The table lists the formation energy and density of states near the Fermi level of 12 crystals of space group P4/mmm that contain oxygen, calculated with PBE in CP2K. The mean atomic mass is not a calculated result but follows directly from the formula.

```
crystal    mean atomic mass (u)  formation energy (eV/atom)  DOS within 0.2 eV of the Fermi level (states/eV per atom)
RbScRu2O6                  42.9                     −1.4015                                                       0.58
WSeO6                      44.9                     −0.9304                                                       0.54
BaZr3O6                    50.7                     −2.7227                                                       0.54
SrHfTi2O6                  45.8                     −2.7202                                                       0.47
LaYTi2O6                   42.0                     −3.0515                                                       0.38
LaLuTi2O6                  50.6                     −2.9728                                                       0.37
Ca2TiRuO6                  32.5                     −2.4004                                                       0.35
Sr2NbSnO6                  48.3                     −2.4081                                                       0.29
Ba2NbFeO6                  51.9                     −2.5060                                                       0.21
NbPb2BiO6                  81.2                     −1.4196                                                       0.16
Ba2NbAsO6                  53.8                     −2.3875                                                       0.06
Ba2TaPO6                   58.3                     −2.4681                                                       0.05
```

The highest formation energy here belongs to WSeO6 (−0.9304 eV/atom), and the lowest to LaYTi2O6 (−3.0515 eV/atom). Within this set, the mean atomic mass and the formation energy vary largely independently of each other.